Calculated distance to the site's neighbours and change in volume per atom of point defects in crystals that contain silver

Table below has 8 point defects in crystals that contain silver. Columns: distance to the site's neighbours and change in volume per atom. All values calculated with PBEsol in the unnamed plane-wave code.

```
crystal        crystal structure                      defect  mean distance to neighbours (Å)  change in volume (%)
Al2CuAg                    P-6m2                      25% In                             2.91                  4.48
Na2Al3AgO6                  C2/m  Pb-doped, cell of 48 atoms                             2.24                  4.33
ZrAg                      P4/nmm  In-doped, cell of 32 atoms                             3.13                  0.85
AgBF5                       P4/n                      2.5% O                             1.91                 -0.53
InAgSe2                    I-42d   S-doped, cell of 40 atoms                             2.50                 -0.65
In3Ag4Au                   P-6m2  Mg-doped, cell of 32 atoms                             3.20                 -0.85
Ag2HgSiTe2Se2                 C2  Au-doped, cell of 32 atoms                             2.67                 -1.00
ZnAgPt2                   P4/mmm  Li-doped, cell of 32 atoms                             2.71                 -1.04
```

Change in volume per atom shows no clear dependence on distance to the site's neighbours in these rows.